### Data brief: minimum direct gap, volume per atom and formation energy of crystals that contain antimony

The table lists the minimum direct gap, volume per atom and formation energy of 6 crystals that contain antimony, calculated with LDA in GPAW 26.7.0.

```
crystal      structure  minimum direct gap (eV)  volume per atom (Å³)  formation energy (eV/atom)
IrSbS           Pmn2_1                     0.87                  18.5                     −0.5755
AlSbTeSe2          R3m                     0.42                  24.6                     −0.3767
AlGaSbAs          Pmm2                     0.33                  25.1                     −0.2377
Al3GaSb4         I-42m                     1.01                  28.2                     −0.1512
GaSb       zinc blende                     0.15                  27.7                     −0.1394
Al3InSb4         P-43m                     0.92                  29.4                     −0.1371
```

The largest volume per atom in the table belonged to Al3InSb4 (29.4 Å³), the smallest to IrSbS (18.5 Å³). Crystals with a larger volume per atom mostly had a higher formation energy as well. Against this, Al3GaSb4 had a larger volume per atom than GaSb (28.2 Å³ and 27.7 Å³), while its formation energy was lower (−0.1512 eV/atom and −0.1394 eV/atom).